Calculated values (PBEsol, Elk) of the Fermi velocity and density of states near the Fermi level are tabulated for 10 crystals of space group P-6m2. Mean atomic masses are taken from the formulas, not from the calculations.

| crystal | mean Fermi velocity (×10⁵ m/s) | DOS within 0.2 eV of the Fermi level (states/eV per atom) | mean atomic mass (u) |
|---|---|---|---|
| BaPdAs | 4.130 | 0.7 | 106.22 |
| PtGe | 5.011 | 0.2 | 133.86 |
| CuRh3 | 3.201 | 1.4 | 93.07 |
| HfWN2 | 2.814 | 0.2 | 97.59 |
| LaAlGe | 3.733 | 0.2 | 79.51 |
| Mg3Au | 8.671 | 0.3 | 67.47 |
| PtIr3 | 4.225 | 1.4 | 192.94 |
| NbMoN2 | 4.050 | 0.4 | 54.22 |
| LaAlGa | 4.085 | 0.6 | 78.54 |
| LaZnAl | 3.127 | 1.0 | 77.09 |

Fermi velocity: maximum for Mg3Au (8.671 ×10⁵ m/s), minimum for HfWN2 (2.814 ×10⁵ m/s). Sorting by the mean atomic mass gives no clear ordering of the Fermi velocity.